For 11 crystals of space group R-3m, the Debye temperature, elastic constant C11 and minimum optical phonon frequency were calculated with PET-OMat-S, using UPET 0.3.1, and are listed in the table.

| crystal | elastic Debye temperature (K) | C11 (GPa) | min. optical phonon at Γ (cm⁻¹) |
|---|---|---|---|
| Ta5W2C7 | 504.99 | 539.55 | 47.45 |
| Hf4VN5 | 491.21 | 409.03 | 79.14 |
| Ni2Cu2Ir | 393.49 | 346.17 | 70.69 |
| CoNi2Cu | 449.21 | 322.79 | 97.03 |
| YAlN2 | 579.79 | 311.66 | 155.57 |
| FePd | 351.03 | 241.22 | 109.26 |
| NbMoSi2 | 334.02 | 201.99 | 59.58 |
| AuIrS2 | 238.56 | 155.28 | 74.65 |
| Ag2SeS | 207.80 | 102.40 | -90.56 |
| Ac4CdHgGe2 | 131.01 | 67.27 | 33.70 |
| TlSbTe2 | 139.40 | 49.11 | 32.92 |

The minimum optical phonon frequency ranges from -90.56 cm⁻¹ for Ag2SeS to 155.57 cm⁻¹ for YAlN2. On the whole, the minimum optical phonon frequency and the Debye temperature rise together: a higher minimum optical phonon frequency mostly goes with a higher Debye temperature. One exception is FePd. Its minimum optical phonon frequency of 109.26 cm⁻¹ is higher than the 47.45 cm⁻¹ of Ta5W2C7, but its Debye temperature, 351.03 K, is lower than that of Ta5W2C7, 504.99 K. When reading the phonon frequencies in this table, treat a negative value as an imaginary frequency. It indicates that this form of the structure is not stable.